**Calculated Fermi velocity and density of states near the Fermi level of crystals that contain titanium**

Using Elk 10.4.9 at the WC level, we obtain the Fermi velocity and density of states near the Fermi level of 16 crystals that contain titanium, listed in the table. The structures come from a prior relaxation with r2SCAN. The formula fixes the mean atomic mass, so this column is not a calculated result.

| crystal | structure | mean Fermi velocity (×10⁵ m/s) | mean atomic mass (u) | DOS within 0.2 eV of the Fermi level (states/eV per atom) |
|---|---|---|---|---|
| TiTaRhRu | P4mm | 3.7 | 108.20 | 0.8 |
| Ti3Au | Cu3Au type | 1.8 | 85.14 | 1.6 |
| Ti3W | R-3m | 2.8 | 81.86 | 1.8 |
| TiWSi2 | Pmm2 | 5.8 | 71.97 | 0.4 |
| TiTaSi2 | Pmm2 | 6.1 | 71.25 | 0.4 |
| Ti2GaMo | P4/mmm | 3.6 | 65.35 | 0.7 |
| TiTaN2 | Imm2 | 2.5 | 64.21 | 0.7 |
| Ti2CuMo | P4/mmm | 3.2 | 63.81 | 1.0 |
| Ti3Ag | Cu3Au type | 1.6 | 62.87 | 1.9 |
| Ti2AlMo | P4/mmm | 3.5 | 54.67 | 0.7 |
| Ti3Cu | Cu3Au type | 1.6 | 51.79 | 1.7 |
| TiMoSi2 | Pmm2 | 5.1 | 50.00 | 0.5 |
| TiVSi2 | Pmm2 | 4.5 | 38.74 | 0.6 |
| TiSi | Cmmm | 4.4 | 37.98 | 0.6 |
| Ti2CN | R-3m | 5.9 | 30.44 | 0.3 |
| TiH2 | fluorite | 1.9 | 16.63 | 0.6 |

The largest value of the density of states near the Fermi level belongs to Ti3Ag (1.9 states/eV per atom) and the smallest to Ti2CN (0.3 states/eV per atom). In most cases a higher density of states near the Fermi level comes with a lower Fermi velocity. A case that does not fit is the comparison of TiTaRhRu (density of states near the Fermi level 0.8 states/eV per atom, Fermi velocity 3.7 ×10⁵ m/s) with TiH2 (density of states near the Fermi level 0.6 states/eV per atom, Fermi velocity 1.9 ×10⁵ m/s), where the higher density of states near the Fermi level is accompanied by a higher Fermi velocity.